This table collects calculated maximum atomic spin moment and band gap for 8 crystals that contain iron. The calculations used HSE06 and were carried out in VASP 6.6.1. All structures had previously been relaxed with r2SCAN. Mean atomic masses are taken from the chemical formulas, not from the calculations.

| crystal | mean atomic mass (u) | max. spin moment of an atom (μB) | band gap (eV) |
|---|---|---|---|
| FeHO2 (Pmn2_1) | 22.21 | 4.28 | 2.6 |
| TaFeO4 (C2/m) | 50.13 | 4.24 | 3.0 |
| KHf2FeO6 (Amm2) | 54.79 | 4.13 | 2.6 |
| Sr2FeSnO6 (Fm-3m) | 44.58 | 3.75 | 0.0 |
| Ba4TiTa2FeO12 (I4/mmm) | 60.35 | 3.74 | 0.0 |
| Tl3Fe (P4_2/mnm) | 167.25 | 3.19 | 0.0 |
| AlGaFe2Co4 (P4/mmm) | 55.52 | 3.07 | 0.0 |
| Sr2HfFeO6 (Fm-3m) | 50.56 | 1.79 | 0.0 |

The band gap mostly increases along with the maximum atomic spin moment, with some exceptions. One exception is FeHO2 compared with TaFeO4. Its maximum atomic spin moment of 4.28 μB exceeds the 4.24 μB of TaFeO4, while its band gap of 2.6 eV is smaller than the 3.0 eV of TaFeO4.

Calculations of this kind do not show whether all of these crystals can be made. Some of them exist only on paper.